Band gaps of crystals of four elements

We calculated band gaps for 8 crystals of four elements with SCAN, using VASP 6.6.1, and put the results in the table below. Before any of this, the crystal structures were relaxed using r2SCAN. Just to be clear, the mean atomic mass comes from the formula, not from the calculations.

```
crystal	structure	band gap (eV)	mean atomic mass (u)
Ba2CaWO6	I4/m	3.2	59
Ta2NbVO10	Pm	1.7	48
Zn3Cd3Se2S4	P3m1	1.6	68
YSc4AlN6	C2/m	0.6	32
AlGaBiAs	P3m1	0.0	95
NbPb2BiO6	P4/mmm	0.0	81
In4Au4SnSb3	Amm2	0.0	144
HfAlCoCu	Pmm2	0.0	82
```

Crystals with a larger band gap mostly have a lower mean atomic mass. It doesn't hold for Ba2CaWO6 compared with YSc4AlN6. Its band gap is larger (3.2 eV against 0.6 eV), yet its mean atomic mass, at 59 u, is higher than that of YSc4AlN6, at 32 u. The 3 crystals that contain oxygen have a mean band gap of 1.6 eV, the rest 0.4 eV.